# Crystals of three elements: volume per atom, formation energy and net spin moment per atom

This section reports calculated values of the volume per atom, formation energy and net spin moment per atom for 12 crystals of three elements. All calculations were carried out in VASP 6.6.1 at the PBE level.

```
crystal,structure,volume per atom (Å³),formation energy (eV/atom),net moment per atom (μB)
Mn4Cr11Ge5,R-3m,12.5,0.09,1.0
Co2NiRu,P-6m2,11.8,0.13,0.9
CoNi2Pd3,Fd-3m,13.3,0.01,0.6
CoCu2Ag,C2/m,13.3,0.25,0.4
Na8CrAs4,Fd-3m,25.1,-0.39,0.2
AlCo6Mo,P4/mmm,11.3,-0.12,0.2
Y3CrB7,Cmcm,11.6,-0.60,0.1
NiAg9Sn3,P31m,18.9,0.01,0.0
SrNi2Bi2,P2_1/m,23.1,-0.29,0.0
TaNbMn4,Amm2,13.3,-0.18,0.0
La3Ni4Si4,Immm,18.5,-0.76,0.0
Sc3Ni4Ge4,Immm,15.2,-0.74,0.0
```

Ordering the crystals by formation energy shows that the net spin moment per atom mostly follows. Those with a higher formation energy usually have a larger net spin moment per atom. A counterexample is provided by NiAg9Sn3 and Na8CrAs4. The former has the higher formation energy, 0.01 eV/atom as opposed to -0.39 eV/atom, but the smaller net spin moment per atom, 0.0 μB as opposed to 0.2 μB. TaNbMn4 and Y3CrB7 also depart from the tendency. The formation energy of TaNbMn4 is higher (-0.18 eV/atom compared with -0.60 eV/atom), but its net spin moment per atom is smaller, at 0.0 μB against 0.1 μB for Y3CrB7.